### Table of band gap and effective electron mass for crystals that contain oxygen

The table holds calculated band gap and effective electron mass for 6 crystals that contain oxygen. The method was mBJ, and the program was VASP. The atomic positions and cells had already been relaxed with r2SCAN+D3(BJ).

```
crystal,structure,band gap (eV),electron mass (mₑ)
ZnSnO2,P4mm,2.496,0.58
Hg2TeO4,P2/c,1.371,0.31
Hg4TeSO8,P2,2.131,0.42
Hg2SO4,P2/c,2.956,0.46
CdSnO2,P4mm,1.260,0.42
MgSnO2,P4mm,2.552,0.57
```

Hg2SO4 has the largest band gap in the table, 2.956 eV. The smallest band gap belongs to CdSnO2, with 1.260 eV. As a rule, the effective electron mass is larger in the crystals whose band gap is larger. The rule is not strict. Hg2SO4 has a larger band gap than ZnSnO2 (2.956 eV against 2.496 eV). Yet its effective electron mass is smaller: 0.46 mₑ against 0.58 mₑ.